For 13 films that contain caesium, I computed the minimum direct gap, ionisation energy and surface energy with VASP 6.6.1 at the PBE level, and the results are collected in the following table.

| crystal | crystal structure | film | minimum direct gap (eV) | ionisation energy (eV) | surface energy (J/m²) |
|---|---|---|---|---|---|
| CsClO4(001) | F-43m | 8.1 Å | 5.33 | 7.08 | 0.05 |
| CsTlICl(110) | P4mm | 14.1 Å | 3.05 | 5.03 | 0.07 |
| Cs2ScInF6(110) | Fm-3m | 6.7 Å | 4.27 | 5.75 | 0.10 |
| Cs2HgO2(110) | I4/mmm | 9.6 Å | 2.10 | 3.63 | 0.10 |
| Cs2CdCl4(100) | I4/mmm | 5.4 Å | 3.85 | 6.12 | 0.11 |
| CsClO3(100) | Pmn2_1 | 9.8 Å | 5.29 | 6.25 | 0.12 |
| Cs3HBr2(11-20) | P-6m2 | 9.8 Å | 2.53 | 3.81 | 0.13 |
| CsRbGeF6(110) | F-43m | 12.7 Å | 5.81 | 8.09 | 0.13 |
| CsPbBr3(010) | Pnma | 9.3 Å | 3.29 | 6.00 | 0.13 |
| CsKTe3(110) | Cmc2_1 | 6.9 Å | 1.10 | 4.28 | 0.13 |
| CsRbF2(11-20) | R-3m | 4.2 Å | 4.43 | 5.39 | 0.21 |
| CsLiTeO4(100) | I-4 | 12.1 Å | 2.69 | 6.65 | 0.21 |
| CsGaS2(001) | C2/c | 11.0 Å | 2.64 | 5.23 | 0.34 |

The table shows a general trend of higher ionisation energies in crystals with larger minimum direct gaps. Compared with CsLiTeO4(100), CsRbF2(11-20) has a larger minimum direct gap, 4.43 eV against 2.69 eV. Its ionisation energy, however, is lower: 5.39 eV for CsRbF2(11-20) and 6.65 eV for CsLiTeO4(100). The ionisation energy is highest for CsRbGeF6(110) and lowest for Cs2HgO2(110), with values of 8.09 eV and 3.63 eV.